The table lists the calculated gap between filled and empty levels and maximum atomic spin moment of 11 point defects in crystals that contain nitrogen, obtained with PBE in VASP 6.6.1.

| crystal | crystal structure | defect | gap between filled and empty levels (eV) | max. spin moment of an atom (μB) |
|---|---|---|---|---|
| Si3N4 | P31c | N vacancy (site 4 of 4), cell of 27 atoms | 0.00 | 0.109 |
| BN | zinc blende | N vacancy, cell of 31 atoms | 0.00 | 0.115 |
| Si2GeN4 | P1 | N vacancy (site 8 of 16), cell of 27 atoms | 0.47 | 0.153 |
| AlBN2 | – | N vacancy (next to 2 B), sheet, cell of 31 atoms | 0.63 | 0.158 |
| Ge2N2O | Cmc2_1 | 16.7% H | 0.02 | 0.178 |
| Ba2Zr2N3F3 | P-4m2 | N vacancy (6-fold site), cell of 29 atoms | 0.00 | 0.257 |
| NaAgN2O4 | Cm | 12.5% C | 0.88 | 0.261 |
| TaNbAl2N4O2 | P1 | 25% C | 0.81 | 0.333 |
| V3Bi3N8 | Pm | V interstitial, cell of 29 atoms | 0.00 | 0.395 |
| InAlN2 | R3m | Al vacancy, cell of 27 atoms | 0.03 | 0.406 |
| GaN | wurtzite | Mn-doped, cell of 36 atoms | 0.00 | 3.521 |

The maximum atomic spin moment of these crystals shows no clear dependence on their gap between filled and empty levels. Crystals that contain oxygen, 3 in number, average a gap between filled and empty levels of 0.57 eV, the others 0.14 eV.